Listed are 13 point defects in crystals that contain titanium with their change in volume per atom and density of states near the Fermi level, all computed at the PBE level in VASP 6.6.1.

| crystal | crystal structure | defect | change in volume (%) | DOS within 0.4 eV of the Fermi level (states/eV per atom) |
|---|---|---|---|---|
| Hf3TiC4 | Cmmm | 16.7% Nb | -1.448 | 0.184 |
| TiAlGa | I-4m2 | Zn-doped, cell of 24 atoms | -0.310 | 0.433 |
| TiNbCo4 | F-43m | Cr-doped, cell of 24 atoms | -1.193 | 1.511 |
| HfTi3Si8 | Amm2 | 12.5% In | 5.654 | 0.314 |
| HfTiN2 | P3m1 | Mo-doped, cell of 48 atoms | -0.539 | 0.367 |
| ZrTiSi2Ge2 | P2 | 25% Hf | 1.441 | 0.354 |
| Ti3CoRuMo | P4mm | 8.33% Ta, +0.5% biaxial strain in the (001) plane | 0.334 | 0.769 |
| Ti4TeS3 | P-6m2 | 6.25% W | -0.354 | 0.725 |
| TiTaNb2C4 | P2/m | 25% Hf | 1.404 | 0.326 |
| TiTaW2Si4 | Pmm2 | 12.5% Zn | 0.219 | 0.517 |
| TiCu | Amm2 | 5.56% Zr | 1.224 | 1.011 |
| Hf5TiN6 | P-3m1 | 16.7% C | 1.229 | 0.302 |
| HfTiCN | P4/mmm | V-doped, cell of 32 atoms | -0.525 | 0.319 |

HfTi3Si8 with 12.5% In has the largest change in volume per atom in the table (5.654 %), Hf3TiC4 with 16.7% Nb the smallest change in volume per atom (-1.448 %). The change in volume per atom shows no clear dependence on the density of states near the Fermi level in these data. For HfTi3Si8 with 12.5% In the density of states near the Fermi level is 0.314 states/eV per atom and the change in volume per atom is 5.654 %. For V-doped HfTiCN they are 0.319 states/eV per atom and -0.525 %, so only the change in volume per atom differs clearly.